# The mean nearest-neighbour distance, density of states near the Fermi level and Fermi velocity of crystals of three elements

None of the values in this table are measured. The mean nearest-neighbour distance, density of states near the Fermi level and Fermi velocity of these 10 crystals of three elements come from optB88-vdW calculations carried out in SIESTA 5.4.2. Do not confuse the mean atomic mass with the calculated values. It is taken from the formula.

```
crystal     structure  mean nearest-neighbour distance (Å)  DOS within 0.2 eV of the Fermi level (states/eV per atom)  mean atomic mass (u)  mean Fermi velocity (×10⁵ m/s)
MnCo2Ni        P4/mmm                               2.4783                                                      1.613                 57.87                             2.2
TiNiSb   half-Heusler                               2.5840                                                      1.265                 76.11                             2.2
ZrMoP2           Imm2                               2.5317                                                      0.312                 62.28                             2.5
CoNiPt2            Cm                               2.5829                                                      1.242                126.95                             2.7
VMoN2            R-3m                               2.0962                                                      0.898                 43.73                             3.4
HfVSi2           Pmmm                               2.6417                                                      0.718                 71.40                             3.9
ZrMoN2           R-3m                               2.2383                                                      0.570                 53.80                             4.4
LuCdSn   half-Heusler                               2.9764                                                      0.671                135.36                             5.9
Al2CuIr       Heusler                               2.6134                                                      0.361                 77.43                             8.3
ZrHfN2         P4/mmm                               2.2887                                                      0.320                 74.43                             9.9
```

A larger mean nearest-neighbour distance usually goes with a higher mean atomic mass in this table. This is a tendency, and it has exceptions. A counterexample is HfVSi2, which has a larger mean nearest-neighbour distance than CoNiPt2 (2.6417 Å against 2.5829 Å) and still a mean atomic mass that is lower (71.40 u against 126.95 u). Look also at ZrMoP2 and ZrHfN2. The mean nearest-neighbour distance is larger for ZrMoP2, with 2.5317 Å against 2.2887 Å for ZrHfN2. The mean atomic mass of ZrMoP2, however, is lower: 62.28 u for ZrMoP2 against 74.43 u for ZrHfN2.